Work function, surface energy and density of states near the Fermi level of films that contain molybdenum

Below are 9 films that contain molybdenum. For each one the table gives the work function, surface energy and density of states near the Fermi level, as calculated with PBE in VASP 6.6.1.

```
crystal         crystal structure    film  work function (eV)  surface energy (J/m²)  DOS within 0.2 eV of the Fermi level (states/eV per atom)
WMoN2(11-20)                 P3m1   4.4 Å               3.639                  1.291                                                       0.49
W3Mo2Si10(010)               Fmmm   7.9 Å               4.468                  2.362                                                       0.56
Ti3MoN2(100)                 Imm2   4.2 Å               3.429                  1.746                                                       0.88
VMoH(010)                      Cm   4.7 Å               3.913                  2.631                                                       0.89
TaWMo(11-20)                 P3m1   6.8 Å               4.692                  2.990                                                       0.99
TaW2Mo2(110)               I4/mmm   6.8 Å               4.684                  3.085                                                       1.00
NbW2Mo2(010)                   Cm   6.8 Å               4.676                  3.013                                                       1.04
TiMo(010)                    Cmmm  14.0 Å               4.590                  2.157                                                       1.24
RuMo(11-20)                  R-3m   5.5 Å               4.285                  2.518                                                       1.33
```

On the whole, surface energy and work function go together here: where the surface energy is higher, the work function is usually larger too. Exceptions exist. Take VMoH(010): its surface energy, 2.631 J/m², is higher than that of TiMo(010), 2.157 J/m². Yet its work function, 3.913 eV, is smaller than that of TiMo(010), 4.590 eV.